The refractive index, effective electron mass and entropy at 298 K shown here for 11 crystals that contain aluminium come from PBEsol calculations run in VASP 6.6.1.

```
crystal           long-wavelength refractive index  electron mass (mₑ)  entropy at 298 K (J/(K·mol of atoms))
NbAlO4 (P2/c)                                  2.2               1.323                                     14
AlBiO3 (R3c)                                   2.5               0.400                                     20
Al2CuAgS4 (I-4)                                2.6               0.206                                     29
InAlN2 (Cm)                                    2.5               0.161                                     17
Al3InN4 (Cm)                                   2.3               0.237                                     14
Li2AlGaTe4 (I-4)                               2.6               0.487                                     37
AlPO4 (I-4)                                    1.5               0.564                                     16
AlGaCdS4 (I-4)                                 2.4               0.235                                     29
GaAlN2 (R-3m)                                  2.5               0.322                                     15
AlHO2 (Pmn2_1)                                 1.8               0.386                                      8
GaAl3N4 (Pm)                                   2.2               0.273                                     12
```

Crystals with a higher refractive index tend to have a higher entropy at 298 K as well. Compare NbAlO4 with AlPO4. Although the refractive index of NbAlO4 is higher (2.2 against 1.5), its entropy at 298 K is lower, at 14 J/(K·mol of atoms) against 16 J/(K·mol of atoms). The entropy at 298 K ranges from 8 J/(K·mol of atoms) for AlHO2 up to 37 J/(K·mol of atoms) for Li2AlGaTe4.